### Calculated effective hole masses of crystals of four elements

Calculations with PW91 in GPAW 26.7.0 gave the effective hole masses of 14 crystals of four elements. The table shows the results. All structures were first relaxed with PBE. The calculations here used those structures. The column for mean atomic mass does not come from the calculations. It is taken from the formula.

| crystal | structure | hole mass (mₑ) | mean atomic mass (u) |
|---|---|---|---|
| InTl2SbS4 | P-42c | 0.643 | 97 |
| Zn6Te4SeS | C222 | 0.196 | 84 |
| Cs4TaBiCl12 | R-3m | 3.372 | 75 |
| LiHf2BiO6 | C2/m | 2.117 | 67 |
| ZrHfS3O | Immm | 0.362 | 64 |
| ScAlBr5Cl | P1 | 0.759 | 63 |
| KLaHf2O6 | Amm2 | 1.401 | 63 |
| ScAlBr4Cl2 | P-1 | 0.785 | 58 |
| ZrHfTi2S8 | P1 | 0.403 | 52 |
| ScAlBr2Cl4 | P-1 | 1.104 | 47 |
| Li2TaCo3O8 | R-3m | 2.720 | 36 |
| Li3SbAs2O6 | C2/m | 1.442 | 32 |
| ScAl2GaN4 | Cm | 2.206 | 28 |
| AlInB2N4 | P3m1 | 0.612 | 27 |

In this set, the effective hole mass does not follow the mean atomic mass in any clear way. Among these crystals, 4 contain sulfur. Their mean effective hole mass is 0.401 mₑ. For the rest it is 1.652 mₑ.